# Worked example: formation energy and density of crystals that contain selenium

Here are 14 crystals that contain selenium together with their formation energy and density. These values are calculated, not measured: the method is PET-OMAD-S, and the program is UPET. Unlike the other columns, the mean atomic mass was not calculated with the method above but worked out from the formula.

\begin{tabular}{lrrr}
\hline
crystal & mean atomic mass (u) & formation energy (eV/atom) & density (g/cm³) \\
\hline
Li2In4Bi2SeS3 (C2) & 88.86 & -0.51 & 5.4 \\
Hg5Se4S (I-4m2) & 135.09 & -0.20 & 8.0 \\
Ba2ZrTiSe6 (P-3m1) & 88.76 & -1.57 & 5.6 \\
Na3SbSe4 (I-43m) & 63.33 & -0.70 & 4.1 \\
CaPb3Se2S2 (R-3m) & 110.47 & -0.91 & 6.9 \\
Cd5Te4Se (R3m) & 115.14 & -0.41 & 5.8 \\
SnPbTeSe (P4/mmm) & 133.12 & -0.39 & 7.4 \\
MgZn3SeS3 (P3m1) & 49.45 & -0.92 & 3.9 \\
Y2MgSe4 (spinel) & 74.00 & -1.70 & 4.5 \\
Hg4PbSe2S3 (I4mm) & 126.37 & -0.14 & 9.3 \\
CsInSe2 (I4/mcm) & 101.42 & -0.90 & 5.2 \\
AlTlSe2 (I4/mcm) & 97.33 & -0.71 & 6.4 \\
HfHg2Se4 (I-4) & 127.94 & -0.51 & 7.6 \\
PdSe (P4\_2/m) & 92.70 & -0.33 & 7.9 \\
\hline
\end{tabular}

In most rows, the density is higher when the formation energy is higher. This is a tendency rather than a strict rule. A departure from this is found for Li2In4Bi2SeS3 and CaPb3Se2S2. Although the formation energy of Li2In4Bi2SeS3 is higher (-0.51 eV/atom versus -0.91 eV/atom), its density is lower (5.4 g/cm³ versus 6.9 g/cm³). CaPb3Se2S2 and MgZn3SeS3 are close in formation energy (-0.91 eV/atom and -0.92 eV/atom) and still differ clearly in density (6.9 g/cm³ and 3.9 g/cm³).